For 20 point defects in crystals that contain cadmium, the change in volume per atom and distance to the site's neighbours given below were calculated with PBE using Quantum ESPRESSO.

```
crystal     crystal structure                                                              defect  change in volume (%)  mean distance to neighbours (Å)
BaCd2TeC                 P3m1                                           I-doped, cell of 30 atoms                 1.891                             3.47
Cd                        hcp  Pb-doped, +2% biaxial strain in the (0001) plane, cell of 36 atoms                 6.058                             3.26
SrCd                CsCl type                                                            6.25% Zr                −3.125                             3.16
MgCd                     Pmma                                          Hg-doped, cell of 32 atoms                −0.111                             3.13
BaCdSbF                P4/nmm                                                            12.5% Te                 0.514                             3.08
ZnCdTe2                 P-4m2                                          Ga-doped, cell of 32 atoms                 0.077                             2.80
Cd4SeS3                 P-43m                                          Sb-doped, cell of 32 atoms                 2.051                             2.78
ZrCdSb2                  P3m1                                                              25% Cu                −3.967                             2.70
MgCd3S4                 P-43m                                          Se-doped, cell of 32 atoms                 0.847                             2.64
Cd4Se3S                 P-43m                                          As-doped, cell of 32 atoms                 0.718                             2.62
HgCdSe2                  P3m1                                           S-doped, cell of 36 atoms                −0.729                             2.60
Zn3CdS4                 P-43m                                          Hg-doped, cell of 32 atoms                 1.806                             2.57
MnCd3S4                 I-42m                                          Ga-doped, cell of 32 atoms                −0.799                             2.45
Ti2CdNiO6                  R3                                          Bi-doped, cell of 40 atoms                 1.985                             2.35
MgZn4CdO6                P3m1                                          In-doped, cell of 36 atoms                 2.056                             2.11
Zn3CdO4                   R3m                                                             6.25% N                −0.405                             2.02
Mg3Zn2CdO6               P3m1                                          Ni-doped, cell of 36 atoms                −0.184                             1.99
MgZn2CdO4                 R3m                  6.25% N, +0.75% biaxial strain in the (0001) plane                −0.114                             1.99
Zn2CdO3                  P3m1                                                             8.33% N                −0.213                             1.98
AlInCdO4                  R3m                                          Ge-doped, cell of 28 atoms                 1.678                             1.90
```

The table shows no clear relation between change in volume per atom and distance to the site's neighbours. I-doped BaCd2TeC has the largest distance to the site's neighbours in the table, at 3.47 Å, and Ge-doped AlInCdO4 the smallest, at 1.90 Å.